Calculated defect formation energy and maximum shift of a host atom for point defects in crystals that contain titanium

This memo covers 10 point defects in crystals that contain titanium. For each one the table gives defect formation energy and maximum shift of a host atom, as calculated with PBEsol in GPAW 26.7.0.

| crystal | crystal structure | defect | defect formation energy (eV) | max. shift of a host atom (Å) |
|---|---|---|---|---|
| TiTaNbC3 | I4mm | Ti-on-Ta antisite, cell of 30 atoms | -0.5 | 0.02 |
| HfTi2TaSi8 | Pm | Ti-on-Si antisite (site 6 of 8), cell of 24 atoms | 0.3 | 0.22 |
| MgTiB2O6 | R-3 | B vacancy, cell of 39 atoms | 10.5 | 0.28 |
| TiNiGe | Pnma | H interstitial, cell of 25 atoms | 0.1 | 0.09 |
| LiTi2S4 | spinel | S-on-Li antisite, cell of 28 atoms | 3.4 | 0.26 |
| Ti4PdPt3Ge4 | P-43m | Pd-on-Ge antisite, cell of 24 atoms | 2.6 | 0.09 |
| Ti2NbAl12Mo | Pmmm | Al vacancy (site 3 of 6), cell of 31 atoms | 2.4 | 0.17 |
| Ti2SiGe | Pmmm | Si-on-Ge antisite, cell of 32 atoms | -0.2 | 0.08 |
| Ti | fcc | H interstitial, cell of 28 atoms | -0.8 | 0.03 |
| TiS2 | Fd-3m | Ti vacancy, cell of 23 atoms | 3.3 | 0.43 |

Sorting by maximum shift of a host atom mostly sorts by defect formation energy as well: crystals with a larger maximum shift of a host atom generally show a higher defect formation energy. Compare the Ti-on-Si antisite in HfTi2TaSi8 with the Pd-on-Ge antisite in Ti4PdPt3Ge4: the Ti-on-Si antisite in HfTi2TaSi8 has the larger maximum shift of a host atom, 0.22 Å against 0.09 Å, and still its defect formation energy is lower, 0.3 eV against 2.6 eV. For defect formation energy, the range runs from -0.8 eV for the H interstitial in Ti up to 10.5 eV for the B vacancy in MgTiB2O6. The defects are neutral, and their energies are for atoms exchanged with the pure elements.